This table gives the minimum direct gaps of 13 crystals of space group C2. The values come from PBE calculations run in ABINIT. The mean atomic mass is not a result of the calculations. It follows from the formula.

```
crystal      mean atomic mass (u)  minimum direct gap (eV)
SiCO4                       17.35                     4.74
Mg2C2S3O3                   21.68                     2.59
GeCO4                       24.77                     2.49
ZrSi2O6                     27.04                     5.41
SiGeO4                      27.45                     4.21
In3B5N8                     31.91                     2.19
SnCO4                       32.45                     2.24
Mg2Te3C2O3                  50.34                     1.22
TiMoBi2O8                   57.48                     1.91
TiWBi2O8                    64.80                     2.22
In2B2SbAs2P                 69.23                     0.23
TeSe5                       87.08                     0.90
Pb6Te3Se2S                 151.33                     0.57
```

A larger minimum direct gap tends to go with a lower mean atomic mass. The rule does not hold for every pair. Against the trend, the mean atomic mass of ZrSi2O6 is higher than that of Mg2C2S3O3, at 27.04 u against 21.68 u. This holds although the minimum direct gap of ZrSi2O6 is larger, at 5.41 eV against 2.59 eV. Consider the series SiCO4 4.74 eV, GeCO4 2.49 eV, SnCO4 2.24 eV. One element moves down its group, and the minimum direct gap falls at every step. The largest value of the minimum direct gap is 5.41 eV, for ZrSi2O6. The smallest is 0.23 eV, for In2B2SbAs2P. Among the crystals, 3 contain silicon. Their mean minimum direct gap is 4.79 eV, against 1.66 eV for the rest.